Results for crystals that contain gallium: maximum zone-centre phonon frequency without LO shift and shear modulus

The table below lists the maximum zone-centre phonon frequency without LO shift and shear modulus of 15 crystals that contain gallium, calculated with PET-OMat-S in UPET 0.3.1. Keep in mind that the mean atomic mass is given by the formula. It is not an output of the calculations.

\begin{tabular}{lrrrr}
\hline
crystal & structure & max. phonon at Γ, no LO shift (cm⁻¹) & mean atomic mass (u) & shear modulus (GPa) \\
\hline
GaIn3 & Cmmm & 126.2 & 103.55 & 7 \\
Ga12Mo & Im-3 & 195.9 & 71.74 & 9 \\
AlGa7Ag4 & Amm2 & 215.0 & 78.88 & 9 \\
TbGaAg2 & Heusler & 132.8 & 111.10 & 12 \\
Ga2InBSb4 & P3m1 & 494.0 & 94.01 & 13 \\
Ga4SbAs2N & Pm & 496.1 & 70.56 & 37 \\
AlGa5As6 & Pm & 348.7 & 68.76 & 39 \\
Al2Ga4As5P & Cm & 401.0 & 61.54 & 40 \\
AlGaNi2 & Heusler & 296.1 & 53.52 & 57 \\
Al3Ga2Ni5 & P4/mmm & 346.9 & 51.39 & 61 \\
Al3Ga3Fe2 & P2/m & 421.5 & 50.23 & 72 \\
GaInO3 & P6\_3/mmc & 625.7 & 46.51 & 73 \\
Li2AlGaO4 & C2/m & 623.2 & 21.82 & 80 \\
Y6ScGaN8 & C2/m & 569.4 & 47.51 & 93 \\
Sc2AlGaN4 & Pmmm & 690.0 & 30.33 & 146 \\
\hline
\end{tabular}

With 690.0 cm⁻¹, the maximum zone-centre phonon frequency without LO shift of Sc2AlGaN4 is the highest in this table. The maximum zone-centre phonon frequency without LO shift of GaIn3, 126.2 cm⁻¹, is the lowest. The shear modulus and the maximum zone-centre phonon frequency without LO shift tend to move together in this table, although not every pair of crystals follows the pattern. One exception is AlGaNi2, whose shear modulus of 57 GPa is higher than the 13 GPa of Ga2InBSb4, whilst its maximum zone-centre phonon frequency without LO shift, 296.1 cm⁻¹, is lower than 494.0 cm⁻¹. A further exception appears when Al3Ga2Ni5 is compared with Ga4SbAs2N. The shear modulus of Al3Ga2Ni5 is higher, at 61 GPa versus 37 GPa, while the maximum zone-centre phonon frequency without LO shift of Al3Ga2Ni5 is lower, at 346.9 cm⁻¹ versus 496.1 cm⁻¹. The 3 crystals that contain nitrogen have a mean maximum zone-centre phonon frequency without LO shift of 585.2 cm⁻¹, the others one of 352.2 cm⁻¹.

Calculations of this kind do not tell us whether all of these crystals can be made. Some of them exist only on paper.